Calculated surface energy, mean nearest-neighbour distance and work function of films with (11-20) faces

The table below collects the surface energy, mean nearest-neighbour distance and work function of 6 films with (11-20) faces, all of which were calculated with vdW-DF-cx in SIESTA.

```
crystal	crystal structure	film	surface energy (J/m²)	mean nearest-neighbour distance (Å)	work function (eV)
CuIr(11-20)	R-3m	4.0 Å	3.128	2.52	4.393
CuAg(11-20)	R-3m	6.9 Å	1.583	2.60	4.126
LiCrSeS(11-20)	R3m	5.4 Å	1.146	2.41	4.340
InCuO2(11-20)	R3m	5.2 Å	1.037	1.97	4.569
Li(11-20)	R-3m	7.7 Å	0.588	3.01	2.246
GaInTe2(11-20)	R-3m	6.4 Å	0.490	2.85	4.305
```

The largest work function in the table is found for InCuO2(11-20), namely 4.569 eV, and the smallest for Li(11-20), namely 2.246 eV. Looking across the table, the mean nearest-neighbour distance is mostly smaller where the work function is larger, even if this does not hold for every pair of crystals. The comparison between CuIr(11-20) and LiCrSeS(11-20) does not fit this picture. The work function of CuIr(11-20) is 4.393 eV, larger than the 4.340 eV of LiCrSeS(11-20), but the mean nearest-neighbour distance of CuIr(11-20) is larger, at 2.52 Å compared with 2.41 Å. For the 3 crystals that contain copper, the work function averages 4.363 eV, whereas for the remaining crystals it averages 3.630 eV.